### Calculated densities of states near the Fermi level of crystals that contain niobium

The table lists the densities of states near the Fermi level of 10 crystals that contain niobium, as calculated with LDA in GPAW. All crystal structures had first been relaxed with PBEsol before the values were calculated. Unlike the other values, the mean atomic mass follows from the chemical formula.

```
crystal	structure	DOS within 0.2 eV of the Fermi level (states/eV per atom)	mean atomic mass (u)
Nb3CrMoN5	P3m1	0.45	49.7
ZrNbMo2Si4	Pmmm	0.58	61.0
NbCo4Mo	F-43m	1.79	70.8
TaNbCr4	F-43m	1.05	80.3
Nb2MoSi5Ge	Cm	0.27	55.0
NbSeO	Cmmm	0.54	62.6
Ti4NbN5	Immm	0.43	35.4
NbAl4Ag2Mo	Pmm2	0.60	64.1
Nb2Co5Ir	Amm2	0.90	84.1
Ba2ZrNbO6	Fm-3m	0.20	55.5
```

Crystals with a higher density of states near the Fermi level tend to have a higher mean atomic mass as well. An exception is formed by Nb3CrMoN5 and Ba2ZrNbO6: the density of states near the Fermi level of Nb3CrMoN5 (0.45 states/eV per atom) is higher than that of Ba2ZrNbO6 (0.20 states/eV per atom), yet its mean atomic mass (49.7 u) is lower than that of Ba2ZrNbO6 (55.5 u). The highest density of states near the Fermi level in the table is found for NbCo4Mo (1.79 states/eV per atom), the lowest for Ba2ZrNbO6 (0.20 states/eV per atom).